### Results for crystals that contain bromine: formation energy and effective electron mass

We calculated formation energy and effective electron mass for 10 crystals that contain bromine. The method was PBEsol and the program was VASP. The results are collected in the table below. Unlike the other columns, the mean atomic mass was not computed. It is simply read off from the formula.

| crystal | structure | mean atomic mass (u) | formation energy (eV/atom) | electron mass (mₑ) |
|---|---|---|---|---|
| LaYBr3Cl3 | P-6 | 71.7 | -2.258 | 1.512 |
| CsSrBr3 | Cm | 92.0 | -2.126 | 0.357 |
| Cs2IBr | Pmma | 118.2 | -1.791 | 0.290 |
| Na3LiAgBr2Cl3 | Imm2 | 45.0 | -1.474 | 0.399 |
| Cs2HgBr4 | P2_1 | 112.3 | -1.389 | 0.464 |
| Cs2SnPbIBr5 | Pmmm | 111.8 | -1.331 | 0.142 |
| Cs2AgAuBr2Cl4 | Fmmm | 87.2 | -1.119 | 0.225 |
| LiCuBrCl | Pm | 46.5 | -1.061 | 0.280 |
| InBr | Cmcm | 97.4 | -0.733 | 0.188 |
| Ag5IBrCl3 | Imm2 | 85.3 | -0.381 | 0.208 |

The highest formation energy in this set belongs to Ag5IBrCl3, and the lowest formation energy belongs to LaYBr3Cl3. Their values are -0.381 eV/atom and -2.258 eV/atom. Most crystals with a higher formation energy have a smaller effective electron mass. This is a tendency, not a strict rule. Cs2HgBr4 and CsSrBr3 go against this tendency. Cs2HgBr4 has the higher formation energy of the two (-1.389 eV/atom and -2.126 eV/atom), but its effective electron mass of 0.464 mₑ is larger than that of CsSrBr3, which is 0.357 mₑ. The same kind of exception appears for LiCuBrCl and Cs2SnPbIBr5. Although LiCuBrCl has the higher formation energy of the two (-1.061 eV/atom against -1.331 eV/atom), its effective electron mass of 0.280 mₑ is larger than that of Cs2SnPbIBr5, which is 0.142 mₑ. It helps to look at a subset. Among the crystals, 3 contain silver. Their mean formation energy is -0.991 eV/atom, against -1.527 eV/atom for the remaining ones.